**Calculated formation energy, mean nearest-neighbour distance and density of crystals that contain tin**

For 11 crystals that contain tin, the table shows formation energy, mean nearest-neighbour distance and density. These are results of PET-MAD-S 1.6 calculations run in UPET. The column of mean atomic mass needs no calculation, only the formula.

| crystal | formation energy (eV/atom) | mean nearest-neighbour distance (Å) | density (g/cm³) | mean atomic mass (u) |
|---|---|---|---|---|
| Si5Sn3C6 (R3m) | 0.7762 | 1.9567 | 4.58 | 40.62 |
| Ge2SnN4 (Pm) | 0.0186 | 1.8760 | 5.56 | 45.71 |
| Si3Ge4Sn (R3m) | 0.0572 | 2.4243 | 4.43 | 61.69 |
| MgSnSeS (R3m) | -0.9460 | 2.7534 | 4.66 | 63.51 |
| Ge2Sn3C3 (Cmm2) | 0.7491 | 2.0329 | 6.03 | 67.18 |
| ZrSnSe2S2 (Cm) | -1.0495 | 2.6133 | 4.69 | 72.00 |
| MgSn2Sb2 (R-3m) | -0.1182 | 2.9699 | 5.89 | 101.05 |
| Cd2Sn2Te3Se (C2/m) | -0.3858 | 2.9991 | 6.62 | 115.50 |
| CaLa3Sn2 (P-3m1) | -0.7145 | 3.3148 | 6.10 | 115.70 |
| La3Au4Sn4 (Immm) | -0.7868 | 2.9270 | 10.08 | 152.68 |
| Au3Sn (Imm2) | 0.0215 | 2.8488 | 15.20 | 177.41 |

The density and the mean atomic mass broadly rise together in this table. One exception: Ge2SnN4 has a higher density than MgSnSeS, 5.56 g/cm³ against 4.66 g/cm³, but a lower mean atomic mass, 45.71 u against 63.51 u. Why is MgSnSeS less dense than Ge2SnN4 when its atoms are heavier? They take up more room, at 22.6 Å³ per atom against 13.7 Å³. Density is mean atomic mass over volume per atom, and here the volume wins. The density ranges from 4.43 g/cm³ for Si3Ge4Sn to 15.20 g/cm³ for Au3Sn. Not all of these crystals need be possible to make. Some of them exist only on paper, and calculations like these cannot tell which.